# Calculated density and minimum direct gap: crystals of space group I-4

Here you find 15 crystals of space group I-4. For each of them, the density and minimum direct gap were calculated with PBE+D3 in CP2K 2026.2, and the table shows the results.

| crystal | density (g/cm³) | minimum direct gap (eV) |
|---|---|---|
| ZnIn2S4 | 4.222 | 1.5 |
| AlNO4 | 2.636 | 6.3 |
| AlPO4 | 2.268 | 5.8 |
| AlGaIn2N4 | 5.960 | 0.9 |
| AlInCu2Te4 | 5.590 | 0.4 |
| ZnIn2Te4 | 5.666 | 0.8 |
| AlInCu2Se4 | 5.239 | 0.2 |
| CaCu2GeSe4 | 4.689 | 0.2 |
| GaPO4 | 3.097 | 4.9 |
| BAsO4 | 3.570 | 4.8 |
| LiIn2AgSe4 | 5.100 | 0.8 |
| BPO4 | 2.769 | 7.6 |
| ZnGa2S4 | 3.807 | 2.3 |
| Al2GaInN4 | 5.105 | 2.1 |
| AlInCu2S4 | 4.176 | 0.7 |

In most cases, the crystals whose minimum direct gap is larger are those whose density is lower. Not every pair fits. Take AlGaIn2N4 (minimum direct gap 0.9 eV, density 5.960 g/cm³) and CaCu2GeSe4 (minimum direct gap 0.2 eV, density 4.689 g/cm³): AlGaIn2N4 has the larger minimum direct gap, yet its density is higher. The highest density in the table belongs to AlGaIn2N4 and the lowest density to AlPO4. If you split the table into the 5 crystals that contain oxygen and the rest, the mean density is 2.868 g/cm³ for the first group and 4.955 g/cm³ for the second. The series AlInCu2S4 4.176 g/cm³, AlInCu2Se4 5.239 g/cm³, AlInCu2Te4 5.590 g/cm³ replaces one element by the next one down its group, and each replacement raises the density.

Keep in mind that these results do not show whether every crystal here can actually be made, and some are known only from calculations.